## Volume per atom and density of crystals that contain carbon

We ran PBE+D3(BJ) calculations in GPAW 26.7.0 on 11 crystals that contain carbon, and the table shows the resulting volume per atom and density.

| crystal | volume per atom (Å³) | density (g/cm³) |
|---|---|---|
| NbPC2 (P6_3mc) | 11.462 | 5.36 |
| Cd2C (antifluorite) | 16.239 | 8.07 |
| GeC3 (Pmm2) | 11.689 | 3.86 |
| ZnCO3 (R-3c) | 9.564 | 4.35 |
| Si4PbC7 (P-6) | 13.485 | 4.14 |
| SiCO4 (P6_3) | 11.673 | 2.47 |
| TaSbC2 (P6_3mc) | 17.603 | 7.71 |
| Ti2CS2 (I4/mmm) | 16.486 | 3.46 |
| NbSbC2 (P6_3mc) | 17.458 | 5.68 |
| SnC3 (P-6m2) | 15.573 | 4.12 |
| Zn2C (antifluorite) | 11.341 | 6.97 |

Knowing the volume per atom of a crystal here does not tell you much about its density, since the two are not related in any obvious way. Density is the mean atomic mass divided by the volume per atom. With the mass in u and the volume in Å³, multiplying the quotient by 1.6605 gives the density in g/cm³. Of all the crystals in the table, Cd2C has the highest density at 8.07 g/cm³, while SiCO4 has the lowest at 2.47 g/cm³. Although the volume per atom of Cd2C (16.239 Å³) is almost equal to that of Ti2CS2 (16.486 Å³), the two crystals differ markedly in density: 8.07 g/cm³ against 3.46 g/cm³.